Listed here are 12 films with (001) faces with their density of states near the Fermi level and work function, each obtained from a PBE calculation in CP2K 2026.2. These results rest on structures relaxed earlier with PBEsol.

| crystal | crystal structure | film | DOS within 0.2 eV of the Fermi level (states/eV per atom) | work function (eV) |
|---|---|---|---|---|
| Ag(001) | fcc | 12.2 Å | 0.3 | 4.27 |
| ZrHf2C3(001) | Immm | 19.6 Å | 0.3 | 3.52 |
| WO2(001) | rutile | 4.0 Å | 0.3 | 3.10 |
| MgAgSn(001) | – | 10 Å, Sn at the surface | 0.3 | 4.03 |
| HfSi2(001) | Cmcm | 7.3 Å | 0.4 | 4.42 |
| WSi2(001) | I4/mmm | 15.6 Å | 0.4 | 4.60 |
| NiPdSi2(001) | P2_1 | 13.9 Å | 0.4 | 4.67 |
| CrSb2(001) | Pnnm | 4.7 Å | 0.5 | 3.88 |
| PtGe2(001) | Pnnm | 5.8 Å | 0.5 | 4.60 |
| WMo(001) | Pmmm | 15.6 Å | 0.6 | 4.63 |
| FeB(001) | Cmcm | 8.9 Å | 0.8 | 4.92 |
| Ir(001) | fcc | 3.8 Å | 1.8 | 5.74 |

Where the work function is larger, the density of states near the Fermi level is usually higher too. Against this trend, HfSi2(001) has a larger work function than CrSb2(001) (4.42 eV and 3.88 eV), but its density of states near the Fermi level of 0.4 states/eV per atom is lower than the 0.5 states/eV per atom of CrSb2(001). Among these crystals, Ir(001) has the largest work function (5.74 eV) and WO2(001) the smallest (3.10 eV).